The following 9 films with (010) faces that contain arsenic were calculated with PBE in GPAW, and the table gives their band gap and surface energy.

| crystal | crystal structure | film | band gap (eV) | surface energy (J/m²) |
|---|---|---|---|---|
| ZnAs(010) | Pbca | 3.7 Å | 1.14 | 0.38 |
| TiAlAs(010) | Fdd2 | 11.1 Å | 0.00 | 1.49 |
| CoPdAs(010) | Pnma | 3.7 Å | 0.00 | 1.50 |
| Ca4LiGaAs4(010) | Cm | 8.5 Å | 0.47 | 0.81 |
| Al3SbAs2(010) | Imm2 | 18.8 Å | 0.61 | 0.70 |
| In4SbAsP2(010) | Cm | 6.6 Å | 0.55 | 0.49 |
| Al2GaAs2P(010) | Cm | 6.0 Å | 0.40 | 0.80 |
| AlGa2As3(010) | Imm2 | 18.3 Å | 0.97 | 0.55 |
| MnCuAs(010) | Pnma | 3.7 Å | 0.00 | 0.90 |

- There is a tendency for the band gap to be smaller in crystals whose surface energy is higher, with some exceptions.
- The tendency does not hold for Ca4LiGaAs4(010) compared with Al2GaAs2P(010). With a higher surface energy (0.81 J/m², against 0.80 J/m² for Al2GaAs2P(010)), Ca4LiGaAs4(010) has a larger band gap, 0.47 eV against 0.40 eV.
- In this table the surface energy is highest for CoPdAs(010) and lowest for ZnAs(010), with values of 1.50 J/m² and 0.38 J/m².